The table below lists the defect formation energy, outward shift of the neighbours and maximum shift of a host atom of 8 copper vacancies in crystals that contain copper, calculated with PET-MAD-S 1.6 in UPET 0.3.1.

```
crystal      crystal structure                                                                 defect  defect formation energy (eV)  mean outward shift of neighbours (Å)  max. shift of a host atom (Å)
TiCu4As2P2              P4/mmm                                           Cu vacancy, cell of 35 atoms                          0.47                                 -0.13                          0.510
AlNiCuAg                 F-43m                                           Cu vacancy, cell of 31 atoms                          0.64                                 -0.10                          0.241
TiCu                    P4/nmm  Cu vacancy, −1.5% biaxial strain in the (001) plane, cell of 31 atoms                          1.08                                 -0.04                          0.142
Al3Cu3AgPt5               P2/m                   Cu vacancy (next to 4 Al and 8 Pt), cell of 23 atoms                          0.98                                 -0.03                          0.143
Cu3Au               Cu3Au type                                           Cu vacancy, cell of 31 atoms                          0.84                                 -0.02                          0.079
AlCu                   WC type                                           Cu vacancy, cell of 35 atoms                          0.79                                 -0.01                          0.074
YCu                  CsCl type                                           Cu vacancy, cell of 31 atoms                          0.51                                  0.01                          0.005
AlCuAg                    P3m1                                           Cu vacancy, cell of 26 atoms                          0.73                                  0.01                          0.119
```

The Cu vacancy in YCu and the Cu vacancy in TiCu4As2P2 mark the lower and upper limits of the maximum shift of a host atom, with 0.005 Å and 0.510 Å respectively. There is a general trend for the maximum shift of a host atom to fall as the outward shift of the neighbours rises, although it does not hold for every crystal. Compare the Cu vacancy in AlCuAg and the Cu vacancy in AlCu. The outward shift of the neighbours of the Cu vacancy in AlCuAg (0.01 Å) is larger than that of the Cu vacancy in AlCu (-0.01 Å), but the maximum shift of a host atom of the Cu vacancy in AlCuAg (0.119 Å) is larger than that of the Cu vacancy in AlCu (0.074 Å).